## Bismuth-doped crystals: calculated change in volume per atom and distance to the site's neighbours

Here we compare 12 bismuth-doped crystals in terms of their change in volume per atom and distance to the site's neighbours. The values were computed with GFN1-xTB, using tblite 0.8.0.

| crystal | crystal structure | defect | change in volume (%) | mean distance to neighbours (Å) |
|---|---|---|---|---|
| Be4Te3Se | P-43m | Bi-doped, cell of 32 atoms | 0.65 | 2.47 |
| Ga3AlAs4 | P3m1 | Bi-doped, cell of 32 atoms | 3.67 | 2.64 |
| GaAs | wurtzite | Bi-doped, −1.2% biaxial strain in the (0001) plane, cell of 72 atoms | 0.82 | 2.63 |
| InP | zinc blende | Bi-doped, cell of 32 atoms | 1.53 | 2.70 |
| SiGe4 | R-3m | Bi-doped, cell of 30 atoms | 1.88 | 2.70 |
| Si4Sn | C2/m | Bi-doped, cell of 30 atoms | 0.64 | 2.70 |
| TiS2 | I4_1/amd | Bi-doped, cell of 24 atoms | 2.59 | 2.56 |
| SiGe4Sn | P3m1 | Bi-doped, cell of 24 atoms | 2.01 | 2.76 |
| WSeS | P-6m2 | Bi-doped, cell of 24 atoms | 5.70 | 2.59 |
| AlGa2As3 | P3m1 | Bi-doped, cell of 24 atoms | 4.95 | 2.65 |
| NbW2MoS8 | P3m1 | Bi-doped, cell of 36 atoms | 3.83 | 2.64 |
| SiGe | Pm | Bi-doped, cell of 24 atoms | 2.46 | 2.67 |

The change in volume per atom is largest for Bi-doped WSeS (5.70 %) and smallest for Bi-doped Si4Sn (0.64 %). In this table, the distance to the site's neighbours and the change in volume per atom show no clear relation to each other. Compare Bi-doped GaAs and Bi-doped NbW2MoS8: the distance to the site's neighbours is 2.63 Å and 2.64 Å, nearly identical, whereas the change in volume per atom is 0.82 % and 3.83 %. Averaged over the 3 crystals that contain sulfur, the change in volume per atom is 4.04 %, compared with 2.07 % for the remaining ones.